# Crystals that contain oxygen: calculated net spin moments per atom

This table collects calculated net spin moments per atom for 11 crystals that contain oxygen, obtained with RPBE in SIESTA 5.4.2. The crystal structures were relaxed beforehand with a different method, PBEsol. Mean atomic masses are taken from the formulas, while all other values are calculated.

```
crystal	structure	net moment per atom (μB)	mean atomic mass (u)
La2AlRuO6	R-3	0.09	50
VCr2O6	P4_2/mnm	0.56	28
Zn4Cd3CuO8	Cm	0.06	49
AlInCu3O6	R3m	0.22	39
LiV2O4	spinel	0.41	25
CrHO2	Cm	0.00	21
Ba2CuWO6	I4/mmm	0.00	62
Ba2FeHgO4	P4/mmm	0.42	74
SrRu2PbO6	I-42m	0.30	59
VMnPb2O6	Pmm2	0.36	62
SrRuO3	cubic perovskite	0.31	47
```

Across the table, knowing the net spin moment per atom of a crystal says little about its mean atomic mass. Averaged over the 3 crystals that contain vanadium, the net spin moment per atom is 0.44 μB, compared with 0.17 μB for the rest.